The density of states near the Fermi level, distance to the site's neighbours and change in volume per atom reported here for 12 point defects in crystals that contain titanium are calculated values. They were obtained with GPAW, using PBE.

```json
[
  {"crystal": "Ti3Nb3Al2C4", "crystal structure": "P-3m1", "defect": "25% Zn", "DOS within 0.4 eV of the Fermi level (states/eV per atom)": 0.37, "mean distance to neighbours (Å)": 3.00, "change in volume (%)": 0.029},
  {"crystal": "Ti2SiGe", "crystal structure": "Pmmm", "defect": "25% Al", "DOS within 0.4 eV of the Fermi level (states/eV per atom)": 0.66, "mean distance to neighbours (Å)": 2.81, "change in volume (%)": 0.601},
  {"crystal": "ZrTiSi4", "crystal structure": "F222", "defect": "25% Hf", "DOS within 0.4 eV of the Fermi level (states/eV per atom)": 0.35, "mean distance to neighbours (Å)": 2.76, "change in volume (%)": -0.317},
  {"crystal": "HfTiSi4", "crystal structure": "Amm2", "defect": "25% Ga", "DOS within 0.4 eV of the Fermi level (states/eV per atom)": 0.31, "mean distance to neighbours (Å)": 2.70, "change in volume (%)": 2.604},
  {"crystal": "Ti2PBr", "crystal structure": "P-6m2", "defect": "25% Se, +2% biaxial strain in the (0001) plane", "DOS within 0.4 eV of the Fermi level (states/eV per atom)": 0.85, "mean distance to neighbours (Å)": 2.69, "change in volume (%)": -2.030},
  {"crystal": "LaTiSi2", "crystal structure": "Pmc2_1", "defect": "25% Nb", "DOS within 0.4 eV of the Fermi level (states/eV per atom)": 0.75, "mean distance to neighbours (Å)": 2.69, "change in volume (%)": -0.097},
  {"crystal": "TiSi2", "crystal structure": "Cmcm", "defect": "25% Ge", "DOS within 0.4 eV of the Fermi level (states/eV per atom)": 0.32, "mean distance to neighbours (Å)": 2.63, "change in volume (%)": 3.534},
  {"crystal": "TiCo6W", "crystal structure": "P4/mmm", "defect": "Hf-doped, cell of 32 atoms", "DOS within 0.4 eV of the Fermi level (states/eV per atom)": 1.07, "mean distance to neighbours (Å)": 2.60, "change in volume (%)": 1.338},
  {"crystal": "TiO", "crystal structure": "P-62m", "defect": "16.7% Pb", "DOS within 0.4 eV of the Fermi level (states/eV per atom)": 0.39, "mean distance to neighbours (Å)": 2.55, "change in volume (%)": 17.053},
  {"crystal": "ZrHf2Ti3N6", "crystal structure": "P2/m", "defect": "16.7% S", "DOS within 0.4 eV of the Fermi level (states/eV per atom)": 0.47, "mean distance to neighbours (Å)": 2.50, "change in volume (%)": 8.507},
  {"crystal": "Ti8C5", "crystal structure": "R-3m", "defect": "5% P", "DOS within 0.4 eV of the Fermi level (states/eV per atom)": 0.52, "mean distance to neighbours (Å)": 2.32, "change in volume (%)": 2.443},
  {"crystal": "HfTi2C3", "crystal structure": "P-3m1", "defect": "25% W", "DOS within 0.4 eV of the Fermi level (states/eV per atom)": 0.22, "mean distance to neighbours (Å)": 2.20, "change in volume (%)": 0.006}
]
```

The highest density of states near the Fermi level in the table is found for Hf-doped TiCo6W, at 1.07 states/eV per atom, and the lowest for HfTi2C3 with 25% W, at 0.22 states/eV per atom. A systematic dependence of the change in volume per atom on the density of states near the Fermi level cannot be identified from these data. Averaged over the 3 crystals that contain hafnium, the density of states near the Fermi level is 0.33 states/eV per atom. For the other crystals, the average is 0.59 states/eV per atom.